Calculated minimum direct gap and effective electron mass of crystals of three elements

This table collects the minimum direct gap and effective electron mass of 10 crystals of three elements. The values come from LAK calculations carried out in VASP. The geometries come from an earlier relaxation with PBEsol. The mean atomic mass follows directly from each formula and is not a calculated quantity.

\begin{tabular}{lrrr}
\hline
crystal & minimum direct gap (eV) & mean atomic mass (u) & electron mass (mₑ) \\
\hline
GaAgTe2 (I-42d) & 0.97 & 108.2 & 0.09 \\
Cd5SeS4 (R3m) & 1.55 & 76.9 & 0.17 \\
Ba2In2O5 (Ima2) & 1.65 & 64.9 & 0.31 \\
Cs6Br4O (R-3c) & 2.19 & 103.0 & 0.40 \\
MgZn2O3 (Imm2) & 2.20 & 33.8 & 0.28 \\
Cs6I4O (R-3c) & 2.28 & 120.1 & 0.37 \\
Li4NF (I4\_1/a) & 2.90 & 10.1 & 0.52 \\
Na2MgSe2 (Ibam) & 3.18 & 45.6 & 0.25 \\
ScInO3 (R3c) & 3.74 & 41.6 & 0.41 \\
BaZrO3 (cubic perovskite) & 4.13 & 55.3 & 0.51 \\
\hline
\end{tabular}

Crystals with a larger minimum direct gap tend to have a larger effective electron mass as well. The trend does not hold for Na2MgSe2 against Cs6Br4O. Although Na2MgSe2 has a larger minimum direct gap, 3.18 eV compared with 2.19 eV, its effective electron mass of 0.25 mₑ is smaller than the 0.40 mₑ of Cs6Br4O.